**Values of electron affinity, ionisation energy and minimum direct gap for films that contain aluminium**

The 17 films that contain aluminium below are listed with their electron affinity, ionisation energy and minimum direct gap, computed by LAK in VASP. Before the calculations reported here, each structure was relaxed using PBE.

| crystal | crystal structure | film | electron affinity (eV) | ionisation energy (eV) | minimum direct gap (eV) |
|---|---|---|---|---|---|
| TaAlO4(110) | C2/m | 7.2 Å | 3.0 | 7.6 | 4.596 |
| GaAlN2(11-20) | P3m1 | 9.5 Å | 3.3 | 6.1 | 2.783 |
| AlPO4(001) | P2_1 | 13.5 Å | 3.3 | 8.3 | 4.968 |
| AlGaO3(100) | C2/m | 17.7 Å | 3.4 | 7.2 | 3.848 |
| AlGaIn2As4(010) | Cm | 4.2 Å | 3.4 | 5.5 | 2.149 |
| Al2SbP(11-20) | R3m | 4.1 Å | 3.5 | 5.7 | 2.293 |
| AlAs(110) | zinc blende | 4.1 Å | 3.5 | 5.9 | 2.715 |
| Al2SbAs(11-20) | R3m | 4.2 Å | 3.5 | 5.6 | 2.230 |
| Al4InAs2P3(11-20) | R3m | 4.0 Å | 3.5 | 6.1 | 2.646 |
| AlGa2As3(100) | I-4m2 | 4.1 Å | 3.6 | 5.6 | 2.015 |
| AlP(10-10) | wurtzite | 16.8 Å | 3.6 | 6.1 | 2.647 |
| Al3As2P(010) | Imm2 | 12.0 Å | 4.1 | 5.8 | 2.160 |
| Al2BiAs(11-20) | P3m1 | 6.4 Å | 4.3 | 4.8 | 0.763 |
| Al5B5As8P2(11-20) | – | 9 Å, P at the surface | 4.5 | 5.3 | 1.199 |
| Al2GaSb2As(11-20) | P3m1 | 6.4 Å | 4.7 | 5.1 | 0.573 |
| AlInP2(11-20) | R3m | 6.1 Å | 4.7 | 5.7 | 1.036 |
| GaAlP2(11-20) | R3m | 5.8 Å | 4.9 | 5.9 | 0.982 |

Of the crystals listed, AlPO4(001) has the largest minimum direct gap (4.968 eV) and Al2GaSb2As(11-20) the smallest (0.573 eV). A larger minimum direct gap mostly goes with a smaller electron affinity in these crystals. Counter to this, AlP(10-10) combines a larger minimum direct gap than AlGaIn2As4(010) (2.647 eV against 2.149 eV) with a larger electron affinity (3.6 eV against 3.4 eV). Within the table, the 3 crystals that contain oxygen show a mean minimum direct gap of 4.471 eV, compared with 1.871 eV for those that do not.